### Calculated density and mean nearest-neighbour distance of crystals that contain tin

I run PBE calculations in GPAW 26.7.0 for 14 crystals that contain tin, and the table shows the resulting density and mean nearest-neighbour distance. The mean atomic mass is not a calculated result. It follows from the formula alone.

```
crystal	mean atomic mass (u)	density (g/cm³)	mean nearest-neighbour distance (Å)
La2Al2Au6SiSn (C2/m)	138	10.9	2.7882
InAuSn2 (Heusler)	137	9.2	3.1794
Sn2Pb6Se7S (Imm2)	129	7.3	2.9756
GeSn3 (P3m1)	107	5.4	2.7399
SnSb2Te2S2 (I-4m2)	97	5.6	2.8688
Si3Sn4Pb (Pmm2)	96	5.2	2.6406
InCu6Sn (P4/mmm)	77	8.8	2.7358
SnH (P4_2/mmc)	60	5.8	2.2655
CaSnSeO2 (Amm2)	54	5.0	2.3479
SiSnS4 (I-4)	46	2.9	2.1969
BaSc2SnO6 (R32)	44	5.3	2.0633
CaSnO3 (I4/mcm)	41	5.3	2.1435
SrTi2SnO6 (Fm-3m)	40	5.4	2.1359
Si6SnC (P-42m)	37	3.3	2.1781
```

La2Al2Au6SiSn has the highest density in the table, 10.9 g/cm³, and SiSnS4 the lowest, 2.9 g/cm³. On the whole, the mean atomic mass rises with the density: where the density is higher, the mean atomic mass tends to be higher too. Against this tendency, SrTi2SnO6 has a higher density than CaSnSeO2 (5.4 g/cm³ against 5.0 g/cm³) and yet a lower mean atomic mass (40 u against 54 u). Even with its heavier atoms, CaSnSeO2 has the lower density. Each atom takes up 18.070 Å³, compared with 12.278 Å³ in SrTi2SnO6, and that settles it. One more counterexample involves GeSn3 and InCu6Sn. For GeSn3 the density is 5.4 g/cm³, and for InCu6Sn it is 8.8 g/cm³, so InCu6Sn has the higher density, but the mean atomic mass of InCu6Sn (77 u) is lower than that of GeSn3 (107 u). The atoms of GeSn3 are heavier, yet it is less dense than InCu6Sn. The reason is that they take up more room, 33.109 Å³ per atom against 14.542 Å³, and density is the mean atomic mass divided by the volume per atom.